The table below gives the ionisation energy and band gap of 8 films with (001) faces, all calculated with RPBE in GPAW 26.7.0. The crystal structures had previously been relaxed with PBEsol.

| crystal | crystal structure | film | ionisation energy (eV) | band gap (eV) |
|---|---|---|---|---|
| Ti2SeO3(001) | – | 9 Å, Se at the surface | 6.491 | 1.600 |
| HfO2(001) | rutile | 8.0 Å | 5.024 | 3.155 |
| GeO2(001) | Pbcn | 9.6 Å | 7.394 | 2.434 |
| TiO2(001) | – | 9 Å, O at the surface | 6.406 | 2.558 |
| GaN(001) | – | 8 Å, Ga at the surface | 4.520 | 0.493 |
| Na2S(001) | Pnma | 16.6 Å | 3.828 | 2.002 |
| LiI(001) | rock salt | 14.8 Å | 5.803 | 4.534 |
| TiSiO4(001) | P2_1 | 4.8 Å | 5.814 | 0.871 |

No crystal in the table exceeds the ionisation energy of GeO2(001), which is 7.394 eV, and none falls below that of Na2S(001), which is 3.828 eV. No consistent connection between the band gap and the ionisation energy can be seen among these crystals. Averaged over the 5 crystals that contain oxygen, the ionisation energy is 6.226 eV. The remaining crystals average 4.717 eV.